Calculated surface energy and mean nearest-neighbour distance of films that contain arsenic

For 12 films that contain arsenic, the surface energy and mean nearest-neighbour distance below were calculated with PET-MAD-S 1.6 using UPET 0.3.1.

\begin{tabular}{lrrrr}
\hline
crystal & crystal structure & film & surface energy (J/m²) & mean nearest-neighbour distance (Å) \\
\hline
Cd2AsBr(11-20) & P3m1 & 9.0 Å & 0.217 & 2.5917 \\
Na3AsS4(001) & I-43m & 17.5 Å & 0.305 & 2.4357 \\
GaInAsN(11-20) & P3m1 & 3.8 Å & 0.488 & 2.0251 \\
GaIn2As3(100) & I-4m2 & 4.2 Å & 0.493 & 2.5104 \\
Ga2InSb2As(11-20) & P3m1 & 6.5 Å & 0.503 & 2.5890 \\
Ga2InAs3(100) & Imm2 & 4.1 Å & 0.511 & 2.4421 \\
CdGeAs2(110) & I-42d & 4.3 Å & 0.521 & 2.4108 \\
In4AsP3(11-20) & P3m1 & 10.5 Å & 0.601 & 2.5432 \\
CaLiGaAs2(11-20) & P3m1 & 4.2 Å & 0.603 & 2.4899 \\
Ga3AsP2(100) & I-4m2 & 3.9 Å & 0.643 & 2.3061 \\
BaRu2As2(101) & I4/mmm & 7.8 Å & 1.335 & 2.5913 \\
RuAs2(100) & Pnnm & 10.9 Å & 2.105 & 2.4165 \\
\hline
\end{tabular}

The surface energy shows no clear dependence on the mean nearest-neighbour distance in these data. The highest surface energy belongs to RuAs2(100) (2.105 J/m²), the lowest surface energy to Cd2AsBr(11-20) (0.217 J/m²). CdGeAs2(110) and RuAs2(100) are close in mean nearest-neighbour distance, at 2.4108 Å and 2.4165 Å, yet far apart in surface energy, at 0.521 J/m² and 2.105 J/m².